# Point defects in crystals that contain oxygen: maximum atomic spin moment, change in volume per atom and maximum gap near the Fermi level

For 6 point defects in crystals that contain oxygen, the table gives the maximum atomic spin moment, change in volume per atom and maximum gap near the Fermi level obtained from PBE calculations in GPAW.

<table>
<tr><th>crystal</th><th>crystal structure</th><th>defect</th><th>max. spin moment of an atom (μB)</th><th>change in volume (%)</th><th>max. gap near the Fermi level (eV)</th></tr>
<tr><td>LaY5O9</td><td>Cm</td><td>20% Sr</td><td>0.209</td><td>5.34</td><td>3.80</td></tr>
<tr><td>SrWO4</td><td>I4_1/amd</td><td>25% V</td><td>0.156</td><td>-1.03</td><td>3.67</td></tr>
<tr><td>SiO2</td><td>C2</td><td>Ag-doped, cell of 24 atoms</td><td>0.150</td><td>-2.06</td><td>3.46</td></tr>
<tr><td>LuAlO3</td><td>R3m</td><td>Sn-doped, cell of 35 atoms</td><td>0.244</td><td>0.20</td><td>1.86</td></tr>
<tr><td>SiGeO4</td><td>C2</td><td>4.17% N</td><td>0.277</td><td>-0.66</td><td>1.80</td></tr>
<tr><td>Ge2N2O</td><td>Cmc2_1</td><td>16.7% H</td><td>0.116</td><td>1.64</td><td>1.58</td></tr>
</table>

Between the maximum atomic spin moment and the maximum gap near the Fermi level, no clear relation can be seen in these results. Of all entries, LaY5O9 with 20% Sr shows the largest maximum gap near the Fermi level and Ge2N2O with 16.7% H the smallest, with 3.80 eV and 1.58 eV respectively.